## Table of transverse speed of sound, elastic constant C44 and mean nearest-neighbour distance for crystals of space group P4/nmm

Transverse speed of sound, elastic constant C44 and mean nearest-neighbour distance of 11 crystals of space group P4/nmm, from PET-OMat-S calculations in UPET.

```
crystal    transverse speed of sound (km/s)  C44 (GPa)  mean nearest-neighbour distance (Å)
LaZn2GaAs                              1.82         30                                2.685
NiIrAs                                 1.94         43                                2.387
ThAs2                                  2.06         24                                2.954
LiBeSb                                 2.07         20                                2.648
CoNiPd4                                2.44         94                                2.611
LaClO                                  2.44         26                                2.660
LiAlGe                                 2.49         18                                2.629
ZrNiGe2                                2.88         82                                2.590
TaSN                                   2.94         71                                2.290
LaVBN                                  3.39         74                                1.977
NbSiP                                  4.45         86                                2.564
```

Mostly, a crystal with a higher transverse speed of sound has a smaller mean nearest-neighbour distance. An exception is LiAlGe: its transverse speed of sound is higher than that of NiIrAs (2.49 km/s against 1.94 km/s), yet its mean nearest-neighbour distance is larger (2.629 Å against 2.387 Å).